The following 7 crystals of space group Fm-3m that contain fluorine are listed with their band gaps, as calculated in SIESTA 5.4.2 with PBE. All crystal structures come from a prior relaxation with PBEsol. Mean atomic mass: from the formula, not from the calculations.

| crystal | band gap (eV) | mean atomic mass (u) |
|---|---|---|
| Rb2KVF6 | 0.000 | 37 |
| K2MnCuF6 | 0.000 | 31 |
| K2LiMnF6 | 0.000 | 25 |
| Cs2NaFeF6 | 1.748 | 46 |
| GaInTl2F6 | 2.108 | 71 |
| Cs2NaInF6 | 5.539 | 52 |
| Cs2NaGaF6 | 6.139 | 47 |

Mean band gap: 4.475 eV for the 3 crystals that contain sodium, 0.527 eV for the rest. Crystals with a larger band gap mostly have a higher mean atomic mass as well. The tendency does not hold for Cs2NaGaF6 and GaInTl2F6. Although the band gap of Cs2NaGaF6 (6.139 eV) is larger than that of GaInTl2F6 (2.108 eV), its mean atomic mass (47 u) is lower than that of GaInTl2F6 (71 u).

Band gaps from PBE are usually underestimated relative to measurement. Calculations of this kind do not determine which crystals can be made. Some of those listed exist only on paper.